The following table gathers calculated formation energy, minimum direct gap and volume per atom for 9 crystals of three elements. The calculations were performed in the unnamed plane-wave code at the r2SCAN level. It should be borne in mind that the mean atomic mass follows from the formula rather than from the calculations.

| crystal | formation energy (eV/atom) | minimum direct gap (eV) | mean atomic mass (u) | volume per atom (Å³) |
|---|---|---|---|---|
| Zn3CdS4 (Pmm2) | -0.94 | 2.25 | 54.6 | 20.89 |
| AlInAs2 (P-4m2) | -0.50 | 1.19 | 72.9 | 25.49 |
| Cd3Se2S (C2/m) | -0.68 | 0.46 | 87.9 | 22.12 |
| HfSnO4 (Pmmn) | -2.72 | 2.63 | 60.2 | 11.27 |
| Sc3In2N5 (I4/mmm) | -1.24 | 0.98 | 43.5 | 11.91 |
| TiSi5C6 (P3m1) | -0.31 | 1.73 | 21.7 | 10.78 |
| Na3VTe4 (P-43m) | -0.68 | 1.40 | 78.8 | 53.56 |
| Mg4Bi2O (I4/mmm) | -0.97 | 1.00 | 75.9 | 20.29 |
| HfSi2O6 (C222) | -3.15 | 5.77 | 36.7 | 16.84 |

On the whole, crystals with a higher mean atomic mass also have a larger volume per atom, though the tendency is not without exceptions. Compare HfSnO4 with HfSi2O6: the mean atomic mass is higher for HfSnO4 (60.2 u, against 36.7 u), whereas the volume per atom is smaller (11.27 Å³, against 16.84 Å³). Of the crystals in the table, Na3VTe4 has the largest volume per atom, at 53.56 Å³, and TiSi5C6 the smallest, at 10.78 Å³.